Listed: 14 crystals of space group P4/mmm that contain oxygen, with their longitudinal speed of sound, Young's modulus, maximum zone-centre phonon frequency without LO shift and Debye temperature from MACE-MPA-0 calculations in MACE. It remains open from these calculations whether all of these crystals can be made. Some of them are known only on paper.

\begin{tabular}{lrrrr}
\hline
crystal & longitudinal speed of sound (km/s) & Young's modulus (GPa) & max. phonon at Γ, no LO shift (cm⁻¹) & elastic Debye temperature (K) \\
\hline
Ba3HfPb2O9 & 5.06 & 165.3 & 650.78 & 376.19 \\
BaTa2PbO6 & 5.22 & 177.2 & 497.43 & 366.53 \\
Zn2SO & 5.37 & 127.3 & 340.58 & 417.32 \\
BaNb2PbO6 & 5.75 & 152.6 & 441.46 & 384.05 \\
SrHf2SnO6 & 5.89 & 195.6 & 767.61 & 428.46 \\
Ba2HfNbO6 & 6.01 & 207.3 & 627.08 & 452.39 \\
KLaHf2O6 & 6.25 & 228.9 & 768.85 & 475.99 \\
Ba2NbFeO6 & 6.26 & 196.0 & 636.97 & 487.29 \\
Sr3Hf2NbO9 & 6.47 & 226.2 & 758.32 & 498.28 \\
LaV2AgO6 & 6.51 & 161.8 & 454.98 & 455.38 \\
KLaZr2O6 & 7.20 & 205.0 & 761.04 & 531.04 \\
KLaTi2O6 & 7.87 & 249.2 & 735.43 & 635.44 \\
LaScAl2O6 & 7.95 & 266.4 & 851.74 & 671.62 \\
WMoO6 & 8.01 & 281.6 & 832.11 & 616.35 \\
\hline
\end{tabular}

The longitudinal speed of sound tends to be higher where the Debye temperature is higher. This does not hold for Ba2NbFeO6 and LaV2AgO6. The Debye temperature of Ba2NbFeO6, 487.29 K, exceeds the 455.38 K of LaV2AgO6, but the longitudinal speed of sound of Ba2NbFeO6 is lower: 6.26 km/s against 6.51 km/s. For the 3 crystals that contain lead, the Debye temperature averages 375.59 K. For the remaining crystals it averages 515.41 K.